**Results for crystals of space group Pm: Young's modulus, bulk modulus and density**

Below are 14 crystals of space group Pm, each with its Young's modulus, bulk modulus and density as calculated with PET-OMAD-S in UPET.

```
crystal        Young's modulus (GPa)  bulk modulus (GPa)  density (g/cm³)
Zr2HfIn3C6                    210.28                 173            8.214
TiPtSi2                       144.34                 153            8.203
Zr4HfTi2NbSi8                 227.16                 144            6.109
Pd4SiGe3                      133.10                 141            9.001
Zr4As5P3                      186.75                 119            6.470
Si7Pb                         104.99                  74            3.816
Al2Ga6Sb2AsP5                  92.05                  68            4.384
Li6CrSiO8                      92.40                  63            2.535
Si3Sn4C                        75.78                  59            5.547
Cd4Te2SeS                      38.40                  46            5.613
GaInSbN                        37.47                  40            6.113
Mg2Hg2Te3Se                    29.49                  38            5.849
Hg2Pb6Se5S3                    42.09                  33            8.190
Sr6Ca5La3                      18.92                  16            3.133
```

Ranking the crystals by bulk modulus and by Young's modulus gives broadly similar orders, with a higher bulk modulus usually meaning a higher Young's modulus. Counter to this tendency, the Young's modulus of GaInSbN (37.47 GPa) is lower than that of Hg2Pb6Se5S3 (42.09 GPa), even though the bulk modulus of GaInSbN is higher (40 GPa vs 33 GPa). The 3 crystals that contain zirconium have a mean Young's modulus of 208.06 GPa, the others a mean of 73.55 GPa. The highest Young's modulus belongs to Zr4HfTi2NbSi8 (227.16 GPa), the lowest to Sr6Ca5La3 (18.92 GPa).